## Table of density and mean nearest-neighbour distance for crystals of three elements

The following table gives density and mean nearest-neighbour distance for 10 crystals of three elements, as calculated by SevenNet 0.13.0 at the SevenNet-0+D3(BJ) level. The mean atomic mass listed for each crystal follows directly from its formula.

```
crystal           density (g/cm³)  mean atomic mass (u)  mean nearest-neighbour distance (Å)
MgH2O2 (P-3m1)                2.4                 11.66                               1.1958
Sc2Si2O7 (C2/m)               3.4                 23.46                               1.7168
Li2V4O11 (C2/m)               3.4                 23.16                               1.7538
LiPO2 (P3m1)                  2.5                 17.48                               1.8002
Ti2SnO6 (C222)                2.7                 34.49                               1.8298
MgZn2O3 (P2_1/m)              5.8                 33.84                               2.1170
LaAlO3 (R3m)                  5.3                 42.78                               2.1313
Zn4SeS3 (P-43m)               4.5                 54.58                               2.3526
Sn2SeS3 (Pmc2_1)              4.9                 68.76                               2.6069
AlGa3Sb4 (P-43m)              5.2                 90.40                               2.6577
```

- The largest value of mean nearest-neighbour distance belongs to AlGa3Sb4 (2.6577 Å), the smallest to MgH2O2 (1.1958 Å).
- Mean atomic mass and mean nearest-neighbour distance tend to rise together across the table.
- The tendency does not hold for Sc2Si2O7 compared with LiPO2. Although Sc2Si2O7 has the higher mean atomic mass (23.46 u, against 17.48 u for LiPO2), its mean nearest-neighbour distance of 1.7168 Å is smaller than the 1.8002 Å of LiPO2.